## Table: transverse speed of sound, effective electron mass, lattice parameter b and bulk modulus of crystals of space group Immm that contain nitrogen

This table gives calculated values of the transverse speed of sound, effective electron mass, lattice parameter b and bulk modulus for 10 crystals of space group Immm that contain nitrogen. All calculations were carried out with PBEsol in VASP.

| crystal | transverse speed of sound (km/s) | electron mass (mₑ) | b (Å) | bulk modulus (GPa) |
|---|---|---|---|---|
| AlGa2N3 | 5.14 | 0.29 | 4.1661 | 243 |
| Sc3Al2N5 | 6.16 | 0.30 | 4.3886 | 227 |
| Sc4InN5 | 5.19 | 0.29 | 4.5114 | 206 |
| Sc2InN3 | 4.67 | 0.41 | 4.5394 | 200 |
| Sc3In2N5 | 4.46 | 0.29 | 4.5526 | 199 |
| YGa2N3 | 3.45 | 0.12 | 4.6620 | 190 |
| GaIn2N3 | 3.67 | 0.09 | 4.5518 | 189 |
| ScIn2N3 | 3.82 | 0.13 | 4.6402 | 189 |
| YIn2N3 | 3.56 | 0.09 | 4.7984 | 172 |
| Y2InN3 | 3.83 | 0.36 | 4.8298 | 169 |

The bulk modulus and the lattice parameter b broadly move in opposite directions. A crystal with a higher bulk modulus will usually have a smaller lattice parameter b, though not always. The trend does not hold everywhere. Compare YGa2N3 and GaIn2N3, with a bulk modulus of 190 GPa and 189 GPa respectively. Although YGa2N3 has the higher bulk modulus, its lattice parameter b of 4.6620 Å is larger than the 4.5518 Å found for GaIn2N3. The highest bulk modulus here is that of AlGa2N3, 243 GPa, and the lowest is found for Y2InN3, 169 GPa.